For each of 8 sheets that contain scandium, the table gives band gap and energy above the bulk. The values come from calculations with rVV10, carried out in the unnamed code.

```
crystal,form,band gap (eV),energy above the bulk (J/m²)
ScGe2SbS5,2 layers,0.000,0.50
ScSbTe2Se,3 layers,0.000,0.49
ScBiSb2Te6,single layer,0.901,0.41
Sc4Te5Se,single layer,0.423,0.37
ScSiSe3,2 layers,1.226,0.36
Sc2Ge2Se5,2 layers,0.932,0.35
ScInTe3,single layer,0.423,0.35
Sc2TeSe2,2 layers,1.023,0.34
```

The 3 crystals that contain antimony have a mean band gap of 0.300 eV, the remaining ones a mean of 0.805 eV. The table shows a tendency for the band gap to be smaller in crystals whose energy above the bulk is higher. Against the trend, ScBiSb2Te6, although its energy above the bulk (0.41 J/m²) is higher than that of ScInTe3 (0.35 J/m²), has a band gap of 0.901 eV, which is larger than the 0.423 eV of ScInTe3.